The density of states near the Fermi level and work function in this table belong to 7 films with (100) faces and result from calculations with PBE+D3(BJ) in CP2K. All calculations use geometries relaxed beforehand with PBE.

```
crystal        crystal structure    film  DOS within 0.2 eV of the Fermi level (states/eV per atom)  work function (eV)
LaAl3Cu(100)                I4mm   6.5 Å                                                        0.6                3.76
Li2Mg(100)                  Cmcm   4.9 Å                                                        0.5                2.93
In4CuAg(100)                I422  13.7 Å                                                        0.4                3.90
Na2Au3(100)                 Immm   7.1 Å                                                        0.4                4.10
Au9HgSn2(100)                 C2  13.1 Å                                                        0.3                4.66
AlAu(100)                 P2_1/m  19.1 Å                                                        0.3                4.37
Si3GeC2(100)               I-4m2   6.6 Å                                                        0.2                4.59
```

Au9HgSn2(100) has the largest work function in the table, 4.66 eV, and Li2Mg(100) has the smallest, 2.93 eV. You can see a tendency for the work function to be smaller where the density of states near the Fermi level is higher. LaAl3Cu(100) does not fit this tendency: its density of states near the Fermi level is higher than that of Li2Mg(100) (0.6 states/eV per atom against 0.5 states/eV per atom), yet its work function is larger, 3.76 eV against 2.93 eV. The mean work function is 4.38 eV for the 3 crystals that contain gold and 3.79 eV for the rest.